Films with (100) faces compared by minimum direct gap and ionisation energy

This table covers 12 films with (100) faces and gives minimum direct gap and ionisation energy for each. The values come from HSE06@PBE calculations run in GPAW 26.7.0. The geometries come from an earlier relaxation with PBEsol.

| crystal | crystal structure | film | minimum direct gap (eV) | ionisation energy (eV) |
|---|---|---|---|---|
| Ga2SeS(100) | Pmn2_1 | 5.6 Å | 1.0 | 6.0 |
| Ga3SbAs2(100) | C2 | 12.4 Å | 1.3 | 5.1 |
| AlIn2N3(100) | Cmc2_1 | 15.3 Å | 1.9 | 6.0 |
| GaIn2P3(100) | I-4m2 | 4.0 Å | 2.3 | 5.8 |
| CsRbSe(100) | P4/nmm | 5.7 Å | 2.3 | 3.6 |
| CsInSe3(100) | P2_1/c | 8.0 Å | 2.8 | 5.3 |
| ZnO(100) | P4_2/mnm | 5.5 Å | 3.2 | 7.0 |
| GaAlN2(100) | Pmn2_1 | 9.4 Å | 3.7 | 6.8 |
| AlH3(100) | Pnnm | 8.1 Å | 4.2 | 6.2 |
| TaNbO5(100) | Pmn2_1 | 9.6 Å | 4.2 | 7.4 |
| NaN3(100) | C2/m | 8.9 Å | 5.5 | 6.3 |
| HfO2(100) | – | 8 Å, O at the surface | 5.9 | 8.4 |

The ionisation energy ranges from 3.6 eV for CsRbSe(100) to 8.4 eV for HfO2(100). Crystals with a larger minimum direct gap tend to have a higher ionisation energy. Compare CsRbSe(100) with Ga2SeS(100). The minimum direct gap is 2.3 eV for CsRbSe(100) and 1.0 eV for Ga2SeS(100). The ionisation energy is 3.6 eV and 6.0 eV. So CsRbSe(100) has the larger minimum direct gap and yet the lower ionisation energy.